We calculated the distance to the site's neighbours, change in volume per atom and substitution energy of 7 germanium-doped crystals with PET-OMAD-S, using UPET 0.3.1, and collected the results in the table.

```
crystal      crystal structure                      defect  mean distance to neighbours (Å)  change in volume (%)  substitution energy (eV)
ScPd6Sb                 P4/mmm  Ge-doped, cell of 32 atoms                            2.763                -1.051                      0.16
GaInAs2                  P-4m2  Ge-doped, cell of 32 atoms                            2.500                 0.141                      0.95
Si                        Ia-3  Ge-doped, cell of 64 atoms                            2.411                 0.194                      0.16
Au                         fcc  Ge-doped, cell of 27 atoms                            2.880                 0.197                      0.23
Ga2In5As5P2                R3m  Ge-doped, cell of 42 atoms                            2.530                 0.721                      1.26
NiPdSi                   P-62m  Ge-doped, cell of 27 atoms                            2.399                 0.821                      0.86
CaCuP                 P6_3/mmc  Ge-doped, cell of 24 atoms                            2.360                 1.513                      1.50
```

Start with the extremes: the change in volume per atom is largest for Ge-doped CaCuP, at 1.513 %, and smallest for Ge-doped ScPd6Sb, at -1.051 %. Compare the change in volume per atom and substitution energy columns: a larger change in volume per atom tends to go with a higher substitution energy. Not every pair follows this. For Ge-doped Au and Ge-doped GaInAs2 the change in volume per atom is 0.197 % and 0.141 %, and the substitution energy is 0.23 eV and 0.95 eV, so Ge-doped Au has the larger change in volume per atom but the lower substitution energy. The defects are neutral, and their energies are for atoms exchanged with the pure elements.